**Calculated net spin moments per atom of crystals that contain cobalt**

The net spin moments per atom given here for 11 crystals that contain cobalt come from PBE calculations in FLEUR MaX-R8.1. Structures had been relaxed with PBEsol before these calculations. The mean atomic mass is not calculated but follows from the formula.

<table>
<tr><th>crystal</th><th>mean atomic mass (u)</th><th>net moment per atom (μB)</th></tr>
<tr><td>LiCo3O6 (C2/m)</td><td>27.97</td><td>0.2</td></tr>
<tr><td>MnCoF4 (Cmmm)</td><td>31.64</td><td>0.3</td></tr>
<tr><td>CoF2 (P4_2/mnm)</td><td>32.31</td><td>0.0</td></tr>
<tr><td>CoS2 (Pa-3)</td><td>41.02</td><td>0.3</td></tr>
<tr><td>FeCo2B (Pnma)</td><td>46.13</td><td>1.1</td></tr>
<tr><td>Co3Ni3N2 (P321)</td><td>47.61</td><td>0.2</td></tr>
<tr><td>Fe4Co3Ni (P4/mmm)</td><td>57.36</td><td>2.1</td></tr>
<tr><td>FeCo2Pd (P2/m)</td><td>70.03</td><td>1.6</td></tr>
<tr><td>LaZnCo4 (P-6m2)</td><td>73.34</td><td>0.7</td></tr>
<tr><td>Fe2CoPt (I4/mmm)</td><td>91.43</td><td>1.8</td></tr>
<tr><td>Co2CuPt (P2/m)</td><td>94.12</td><td>0.9</td></tr>
</table>

- Crystals with a larger net spin moment per atom mostly have a higher mean atomic mass.
- Fe4Co3Ni and Co2CuPt run against the tendency. Fe4Co3Ni has the larger net spin moment per atom, 2.1 μB against 0.9 μB, yet the lower mean atomic mass, 57.36 u against 94.12 u.
- The largest net spin moment per atom belongs to Fe4Co3Ni (2.1 μB), the smallest net spin moment per atom to CoF2 (0.0 μB).